## How films that contain indium differ in ionisation energy, electron affinity and band gap

Collected below are 13 films that contain indium and their ionisation energy, electron affinity and band gap, each value the result of a PBE0@PBE calculation in GPAW 26.7.0. The structures themselves come from an earlier relaxation with PBEsol.

```
crystal	crystal structure	film	ionisation energy (eV)	electron affinity (eV)	band gap (eV)
NaInTe2(101)	I4/mcm	5.4 Å	4.99	2.544	2.446
AlIn4As3P2(100)	C2	18.7 Å	5.00	2.894	2.106
GaIn2P3(11-20)	P3m1	4.1 Å	6.22	3.033	3.186
GaIn2AsP2(010)	Imm2	8.2 Å	5.75	3.392	2.356
Ga3InP4(010)	Cm	9.8 Å	6.05	3.748	2.300
Ga2InN3(10-10)	–	8 Å, In at the surface	5.92	3.986	1.932
In2AsP(11-20)	R3m	6.3 Å	5.72	4.058	1.667
InBSbP(11-20)	P3m1	5.8 Å	5.53	4.166	1.362
In2Se3(110)	Imm2	11.6 Å	6.83	4.194	2.638
AlInS3(11-20)	R3c	6.3 Å	7.16	4.217	2.948
Al3In2As5(100)	Imm2	6.2 Å	5.93	4.381	1.553
Al2InAsP2(11-20)	P3m1	6.0 Å	6.25	4.413	1.836
In2S3(0001)	R-3c	8.8 Å	7.84	4.443	3.400
```

Where the ionisation energy is higher, the electron affinity is mostly larger too. GaIn2P3(11-20) and InBSbP(11-20) go against this tendency. GaIn2P3(11-20) has the higher ionisation energy (6.22 eV against 5.53 eV), yet its electron affinity is smaller than that of InBSbP(11-20): 3.033 eV compared with 4.166 eV. Looking at electron affinity alone, In2S3(0001) leads with 4.443 eV, and NaInTe2(101) trails with 2.544 eV.